Maximum gap near the Fermi level and maximum atomic spin moment of point defects in crystals that contain oxygen

This table covers 10 point defects in crystals that contain oxygen. Listed are maximum gap near the Fermi level and maximum atomic spin moment, calculated at the LDA level with SIESTA. The calculations used structures previously relaxed with r2SCAN.

<table>
<tr><th>crystal</th><th>crystal structure</th><th>defect</th><th>max. gap near the Fermi level (eV)</th><th>max. spin moment of an atom (μB)</th></tr>
<tr><td>TaAlO4</td><td>C2/m</td><td>Al vacancy, cell of 35 atoms</td><td>3.363</td><td>0.707</td></tr>
<tr><td>ScInO3</td><td>R-3</td><td>In vacancy, cell of 39 atoms</td><td>2.887</td><td>0.550</td></tr>
<tr><td>SrRuP2O8</td><td>C2/m</td><td>As-doped, cell of 36 atoms</td><td>1.053</td><td>1.320</td></tr>
<tr><td>ZnCdC2O6</td><td>R-3</td><td>C vacancy, cell of 39 atoms</td><td>1.795</td><td>1.154</td></tr>
<tr><td>Ba4Zr3SnO12</td><td>P4/mmm</td><td>Zr vacancy (site 1 of 2), cell of 39 atoms</td><td>2.297</td><td>0.539</td></tr>
<tr><td>ZrO2</td><td>Pca2_1</td><td>Zr vacancy, cell of 23 atoms</td><td>3.234</td><td>0.874</td></tr>
<tr><td>Ba3MgNb2O9</td><td>P-3m1</td><td>Ba vacancy (site 1 of 2), cell of 29 atoms</td><td>2.444</td><td>0.363</td></tr>
<tr><td>ZrHfO4</td><td>I4_1/a</td><td>Zr vacancy, cell of 23 atoms</td><td>3.533</td><td>0.667</td></tr>
<tr><td>SiO2</td><td>C2/c</td><td>Bi-doped, cell of 24 atoms</td><td>3.957</td><td>0.252</td></tr>
<tr><td>In2O3</td><td>R-3c</td><td>As-doped, cell of 40 atoms</td><td>0.529</td><td>0.528</td></tr>
</table>

Maximum gap near the Fermi level is largest for Bi-doped SiO2 (3.957 eV) and smallest for As-doped In2O3 (0.529 eV). The data show no consistent pattern between maximum atomic spin moment and maximum gap near the Fermi level.